None of the numbers in this table were measured. They are the Fermi velocities of 19 crystals that contain nitrogen, computed with PBEsol in SIESTA. These calculations start from structures that had already been relaxed, using PBE rather than the method applied here. One column is different in kind: the mean atomic mass is simply worked out from the formula of each crystal.

```
crystal,structure,mean Fermi velocity (×10⁵ m/s),mean atomic mass (u)
ZrN,rock salt,10.351,53
Nb2CN,R-3m,7.257,53
WMoN2,Imm2,5.840,77
Ca2N,R-3m,4.978,31
ZrMoCN,R3m,4.838,53
ZrMoN2,R-3m,4.750,54
TaNbN2,P-3m1,4.374,75
TaNbN2,P-6m2,4.334,75
GaInAsN,P3m1,4.076,68
Mo2N,R-3m,4.018,69
Nb2CN,Imm2,3.373,53
NbCrN2,P3m1,3.365,43
NbN,wurtzite,3.274,53
TaNbN2,P3m1,3.229,75
NbAlN2,P3m1,3.090,37
TaWN2,P3m1,2.722,98
NbVN2,P-6m2,2.421,43
NbCrN2,P-6m2,2.286,43
MgRuN2,R3m,1.812,38
```

No crystal here exceeds ZrN in Fermi velocity, which reaches 10.351 ×10⁵ m/s, and none falls below MgRuN2, at 1.812 ×10⁵ m/s. Among these crystals, no consistent link between the mean atomic mass and the Fermi velocity stands out.